### Calculated outward shift of the neighbours and maximum shift of a host atom of aluminium vacancies

This entry collects outward shift of the neighbours and maximum shift of a host atom for 11 aluminium vacancies. The values come from PET-MAD-S 1.6 calculations carried out in UPET 0.3.1.

```
crystal     crystal structure                                                                               defect  mean outward shift of neighbours (Å)  max. shift of a host atom (Å)
Al5GaSb3P3                 Cm                                           Al vacancy (site 3 of 5), cell of 23 atoms                                -0.264                           0.52
Al2GaAs3                 Imm2                                                         Al vacancy, cell of 29 atoms                                -0.140                           0.15
Al6SbAs4P                C222                                          Al vacancy (next to 4 As), cell of 23 atoms                                -0.055                           0.11
Al5Co2               P6_3/mmc                                 Al vacancy (next to 6 Al and 6 Co), cell of 27 atoms                                -0.054                           0.16
Al5In                    C2/m                                           Al vacancy (site 1 of 3), cell of 35 atoms                                -0.042                           0.33
Al5W                   P6_322                                           Al vacancy (site 2 of 3), cell of 35 atoms                                -0.036                           0.09
TiNbAl6                  C2/m                           Al vacancy (next to 8 Al, 2 Nb and 2 Ti), cell of 23 atoms                                -0.015                           0.06
Ti2Al9W                P4/mmm                                           Al vacancy (site 4 of 4), cell of 23 atoms                                -0.011                           0.09
BaAl4                  I4/mmm  Al vacancy (4-fold site), +1.5% biaxial strain in the (001) plane, cell of 24 atoms                                 0.000                           0.10
AlPt                    P2_13                                                         Al vacancy, cell of 31 atoms                                 0.003                           0.07
Al3S4                   Fd-3m                                           Al vacancy (4-fold site), cell of 55 atoms                                 0.040                           0.09
```

The maximum shift of a host atom and the outward shift of the neighbours tend to move in opposite directions across the table. The Al vacancy in Al3S4 does not follow this pattern: its outward shift of the neighbours is larger than that of the Al vacancy in TiNbAl6 (0.040 Å against -0.015 Å), yet its maximum shift of a host atom is larger (0.09 Å against 0.06 Å). The maximum shift of a host atom ranges from 0.06 Å for the Al vacancy in TiNbAl6 to 0.52 Å for the Al vacancy in Al5GaSb3P3.